The table lists the density and band gap of 10 crystals of space group Pmm2 that contain sulfur, calculated with PBE in VASP. The column for mean atomic mass follows from the formula of each crystal and does not depend on the calculations.

| crystal | mean atomic mass (u) | density (g/cm³) | band gap (eV) |
|---|---|---|---|
| Pb4Te2SeS | 149 | 7.8 | 0.46 |
| Cd8Te3Se3S2 | 99 | 6.1 | 0.00 |
| CdHgS2 | 94 | 5.9 | 0.19 |
| Sn4Te2SeS | 105 | 5.8 | 0.00 |
| Ge4Te2SeS | 82 | 5.5 | 0.20 |
| HfTiPb2S6 | 83 | 5.3 | 0.59 |
| Zn3CdTeSeS2 | 72 | 4.9 | 0.81 |
| Zn3CdTeS3 | 67 | 4.6 | 0.86 |
| CsYSO | 67 | 3.7 | 1.47 |
| CaCdSeS | 66 | 3.6 | 1.70 |

The density ranges from 3.6 g/cm³ for CaCdSeS to 7.8 g/cm³ for Pb4Te2SeS. As a tendency, the mean atomic mass increases with the density, so crystals with a higher density mostly show a higher mean atomic mass. The tendency does not hold for Cd8Te3Se3S2 and Sn4Te2SeS. Although the density of Cd8Te3Se3S2 is higher (6.1 g/cm³ against 5.8 g/cm³), its mean atomic mass is lower (99 u against 105 u). Compared with Cd8Te3Se3S2, the crystal Sn4Te2SeS has heavier atoms but still the lower density. Its larger volume per atom, 29.89 Å³ against 26.88 Å³, accounts for this. PBE usually gives volumes slightly larger than measured, and so densities slightly too low. Whether all of these crystals can be made is not shown by the calculations, and some exist only on paper.